The formation energy, transverse speed of sound, elastic constant C12 and elastic constant C13 reported here for 9 crystals of space group I4_1/amd are calculated values. They were obtained with UPET 0.3.1, using PET-OMat-S.

```
crystal   formation energy (eV/atom)  transverse speed of sound (km/s)  C12 (GPa)  C13 (GPa)
Si2Sn                           0.15                             3.193       26.3       43.6
TiSiS4                         -0.76                             3.751       34.5       58.0
YScN2                          -1.82                             5.001       87.4       93.4
ZrHfN2                         -1.82                             3.579      116.6      114.1
HfCdN2                         -0.76                             2.845      163.8      119.5
MnB                            -0.52                             4.946      199.5      132.8
Co3Ni2Pt                       -0.03                             2.848      121.1      135.7
TaVC2                          -0.52                             4.174      152.6      138.7
WB                             -0.35                             3.349      229.4      241.1
```

Where the elastic constant C13 is higher, the elastic constant C12 is mostly higher too. An exception to this trend is Co3Ni2Pt: its elastic constant C13 is higher than that of HfCdN2 (135.7 GPa vs 119.5 GPa), yet its elastic constant C12 is lower (121.1 GPa vs 163.8 GPa). The elastic constant C12 is highest for WB (229.4 GPa) and lowest for Si2Sn (26.3 GPa).